**Films with (001) faces that contain iodine: electron affinity, surface energy and band gap**

For 8 films with (001) faces that contain iodine, GPAW 26.7.0 calculations at the r2SCAN level give the electron affinity, surface energy and band gap shown below.

| crystal | crystal structure | film | electron affinity (eV) | surface energy (J/m²) | band gap (eV) |
|---|---|---|---|---|---|
| CsI(001) | rock salt | 15.6 Å | 1.163 | 0.1 | 4.51 |
| CsI3(001) | Pnma | 5.2 Å | 3.939 | 0.1 | 2.33 |
| NaI(001) | rock salt | 12.8 Å | 1.726 | 0.1 | 4.54 |
| InI(001) | Cmcm | 9.3 Å | 3.372 | 0.1 | 2.07 |
| AuTeI(001) | P2_1/c | 7.1 Å | 4.705 | 0.1 | 1.55 |
| CsBaI3(001) | Pnma | 10.1 Å | 1.626 | 0.2 | 4.16 |
| CaI2(001) | Pnnm | 13.7 Å | 2.241 | 0.3 | 4.16 |
| Cd2P3I(001) | C2/c | 3.7 Å | 3.484 | 0.4 | 1.49 |

A larger band gap tends to go with a smaller electron affinity. CsI3(001) and InI(001) break the pattern. The band gap of CsI3(001) is larger (2.33 eV against 2.07 eV), but its electron affinity is larger (3.939 eV against 3.372 eV). Of all entries, AuTeI(001) has the largest electron affinity (4.705 eV) and CsI(001) the smallest (1.163 eV).